We ran PET-OMat-S+D3(BJ) calculations in UPET 0.3.1 on 10 crystals of space group P1 that contain selenium, and the table shows the resulting lattice parameter b, density and lattice parameter a. The mean atomic mass in the table was not calculated but simply worked out from each formula.

```
crystal	b (Å)	density (g/cm³)	mean atomic mass (u)	a (Å)
Re2MoSe4	6.6192	9.0	112.04	6.615
W4Se3S5	6.3907	8.5	94.38	5.537
Bi6Sb2Te10SeS	8.6289	7.4	144.22	8.630
Zn3Cd8HgSe10S2	8.4145	5.6	89.58	8.105
In2Cu2TeSeS2	7.0298	5.5	78.43	7.029
InCuSeS	6.9052	5.3	72.35	6.909
Mg3Zn5Te2Se6	7.9689	4.6	70.55	7.952
Al3InSe4	6.5306	4.2	63.96	5.620
GeSeS	6.2681	4.1	61.22	6.186
Mg3ZnTeSe3	8.0779	3.9	62.85	8.053
```

Of all the crystals in the table, Bi6Sb2Te10SeS has the largest lattice parameter a at 8.630 Å, while W4Se3S5 has the smallest at 5.537 Å. The lattice parameter b and the lattice parameter a broadly move together here, with a larger lattice parameter b typically paired with a larger lattice parameter a. W4Se3S5 and GeSeS break the pattern: W4Se3S5 has the larger lattice parameter b of the two (6.3907 Å versus 6.2681 Å), and still its lattice parameter a (5.537 Å) is smaller than that of GeSeS (6.186 Å). For the 4 crystals that contain tellurium, the lattice parameter a averages 7.916 Å, whereas the other crystals come to 6.495 Å on average. Not every crystal here is necessarily one that can be made. Calculations of this kind do not settle that question, and some entries exist only on paper.